### On the density and volume per atom of crystals that contain oxygen

The following table contains the density and volume per atom of 16 crystals that contain oxygen. These values were obtained by calculation with RPBE+D3(BJ), run in VASP.

```
crystal                    density (g/cm³)  volume per atom (Å³)
Al2O3 (Pnnm)                           2.6                  13.2
CaO (rock salt)                        3.9                  12.1
BPO4 (I-4)                             2.9                  10.2
KTaO3 (cubic perovskite)               7.4                  12.0
SnO2 (Pa-3)                            7.8                  10.7
Cu2O (Pn-3m)                           6.8                  11.6
SiO2 (I4/mmm)                          1.9                  17.6
HfO2 (fluorite)                       11.5                  10.1
BaTiO3 (cubic perovskite)              6.7                  11.6
TiO2 (P4_2/mnm)                        4.4                  10.0
BaZrO3 (cubic perovskite)              6.8                  13.5
MgO2 (Pa-3)                            3.5                   8.9
SnO2 (P4_2/mnm)                        7.0                  11.9
BiClO (P4/nmm)                         8.8                  16.3
CdO (rock salt)                        8.8                  12.2
CuO (WC type)                          7.6                   8.7
```

The volume per atom ranged from 8.7 Å³ for CuO to 17.6 Å³ for SiO2. No clear relation between the volume per atom and the density was apparent in this table.

Density follows from two quantities: the mean atomic mass and the volume per atom. Dividing the first (in u) by the second (in Å³) and multiplying by 1.6605 yielded g/cm³. For BPO4 and HfO2, the volume per atom was close (10.2 Å³ and 10.1 Å³), whereas the density was not: 2.9 g/cm³ for BPO4 and 11.5 g/cm³ for HfO2.